For 9 crystals of space group F-43m, the following table gives the volume per atom and density as calculated with PBE in VASP. The mean atomic mass is fixed by the formula, so it is not a calculated result like the rest.

```
crystal,volume per atom (Å³),mean atomic mass (u),density (g/cm³)
TiB5,7.46,17,3.78
CdSi4O,15.57,40,4.28
MoSi5,14.18,39,4.61
MgNb2O4,16.44,39,3.96
Hf3S5,35.49,87,4.07
Al4Ga3,27.27,45,2.76
NdPbI4,37.71,143,6.30
IrReS4,14.74,84,9.51
Sn2C3,21.30,55,4.26
```

A higher mean atomic mass mostly goes with a larger volume per atom here, although the trend is not strict. IrReS4 goes against this: its mean atomic mass is higher than that of MgNb2O4 (84 u against 39 u), yet its volume per atom is smaller (14.74 Å³ against 16.44 Å³). The volume per atom ranges from 7.46 Å³ for TiB5 up to 37.71 Å³ for NdPbI4.